Below are PBEsol results for 14 crystals that contain zinc. The calculations were run in Quantum ESPRESSO and give the maximum zone-centre phonon frequency without LO shift and band gap of each crystal.

| crystal | max. phonon at Γ, no LO shift (cm⁻¹) | band gap (eV) |
|---|---|---|
| ZnAu (Fd-3m) | 146.3 | 0.00 |
| ZnCuN (half-Heusler) | 197.1 | 0.00 |
| HfZnCu2 (Heusler) | 197.8 | 0.00 |
| ZrZnCu2 (Heusler) | 226.8 | 0.00 |
| ZnHg3TeSe2S (Amm2) | 229.9 | 0.00 |
| ZnCd3Se2S2 (Cmm2) | 278.9 | 0.79 |
| Mg2ZnHgSe4 (Cm) | 292.7 | 0.90 |
| MgZnSe2 (R3m) | 294.3 | 1.56 |
| MgZnCd2Se4 (P3m1) | 298.6 | 0.92 |
| Na2MgZnAs2 (P-4m2) | 305.4 | 0.52 |
| MgZn5Se6 (P3m1) | 323.5 | 1.32 |
| Mg2Zn2TeSe3 (R3m) | 333.4 | 0.42 |
| LiZnAgS2 (I-4m2) | 459.6 | 0.49 |
| ZnF2 (P3_121) | 529.2 | 3.76 |

The maximum zone-centre phonon frequency without LO shift of ZnF2 is the highest in this set, at 529.2 cm⁻¹. At the other end, ZnAu has a maximum zone-centre phonon frequency without LO shift of 146.3 cm⁻¹. There is a tendency for maximum zone-centre phonon frequency without LO shift and band gap to move in the same direction. Crystals with a higher maximum zone-centre phonon frequency without LO shift mostly show a larger band gap. Compare LiZnAgS2 with MgZnSe2. The maximum zone-centre phonon frequency without LO shift is 459.6 cm⁻¹ for LiZnAgS2 and 294.3 cm⁻¹ for MgZnSe2. The band gap, however, is 0.49 eV for LiZnAgS2 and 1.56 eV for MgZnSe2, so that of LiZnAgS2 is smaller. Another exception is found for Mg2Zn2TeSe3 and Mg2ZnHgSe4. The maximum zone-centre phonon frequency without LO shift of Mg2Zn2TeSe3 is higher, at 333.4 cm⁻¹ compared with 292.7 cm⁻¹ for Mg2ZnHgSe4. Yet the band gap of Mg2Zn2TeSe3 is smaller, at 0.42 eV compared with 0.90 eV. Of the crystals listed, 3 contain copper. These have a mean maximum zone-centre phonon frequency without LO shift of 207.2 cm⁻¹, compared with 317.4 cm⁻¹ for the remainder.

Some of these crystals exist only on paper. Calculations of this kind do not show whether all of them can be made.